Crystals of space group C2/m: Young's modulus, minimum optical phonon frequency and longitudinal speed of sound

This entry collects Young's modulus, minimum optical phonon frequency and longitudinal speed of sound for 6 crystals of space group C2/m. None of the values is measured: I calculated all of them in UPET with PET-OMAD-S.

| crystal | Young's modulus (GPa) | min. optical phonon at Γ (cm⁻¹) | longitudinal speed of sound (km/s) |
|---|---|---|---|
| ZrPtSn2S8 | 58.1 | -74 | 3.76 |
| ZrTiSn2S8 | 61.6 | 33 | 4.25 |
| CdPb5S6 | 62.2 | 44 | 3.42 |
| Cd4TeSe2S | 73.6 | 32 | 3.76 |
| YAlGaN3 | 173.0 | -28 | 6.60 |
| HfTi2V3N6 | 371.9 | -113 | 7.84 |

Where one crystal has a higher minimum optical phonon frequency than another, its longitudinal speed of sound is usually lower. The tendency does not hold for ZrTiSn2S8 and ZrPtSn2S8: with 33 cm⁻¹ the minimum optical phonon frequency of ZrTiSn2S8 is higher than the -74 cm⁻¹ of ZrPtSn2S8, while the longitudinal speed of sound of ZrTiSn2S8, 4.25 km/s, is higher than that of ZrPtSn2S8, 3.76 km/s. The phonon frequencies below follow the usual convention: an imaginary frequency is printed as a negative number. A single negative value is enough to show that this form of the structure is not stable. These calculations say nothing about whether each crystal can be made. Some of them exist only on paper.